**Results for crystals of space group P-3: lattice parameter c, longitudinal speed of sound and mean nearest-neighbour distance**

The lattice parameter c, longitudinal speed of sound and mean nearest-neighbour distance in the following table are calculated values. They were obtained with MACE-MPA-0 in MACE for 6 crystals of space group P-3.

| crystal | c (Å) | longitudinal speed of sound (km/s) | mean nearest-neighbour distance (Å) |
|---|---|---|---|
| BaLi2MgAs2O8 | 7.34 | 5.8 | 1.874 |
| Na2TeO3 | 6.38 | 3.7 | 2.082 |
| La2Br3Cl3 | 8.81 | 3.3 | 2.981 |
| LaYCl6 | 8.37 | 3.9 | 2.830 |
| K2Si2Pb2O7 | 7.97 | 3.8 | 1.920 |
| K3NaTe2O6 | 6.85 | 3.6 | 2.176 |

With 5.8 km/s, the longitudinal speed of sound of BaLi2MgAs2O8 is the highest in this table. The longitudinal speed of sound of La2Br3Cl3, 3.3 km/s, is the lowest. Crystals with a higher longitudinal speed of sound tend to have a smaller mean nearest-neighbour distance. Not every pair fits. Take LaYCl6 (longitudinal speed of sound 3.9 km/s, mean nearest-neighbour distance 2.830 Å) and Na2TeO3 (longitudinal speed of sound 3.7 km/s, mean nearest-neighbour distance 2.082 Å): LaYCl6 has the higher longitudinal speed of sound, yet its mean nearest-neighbour distance is larger.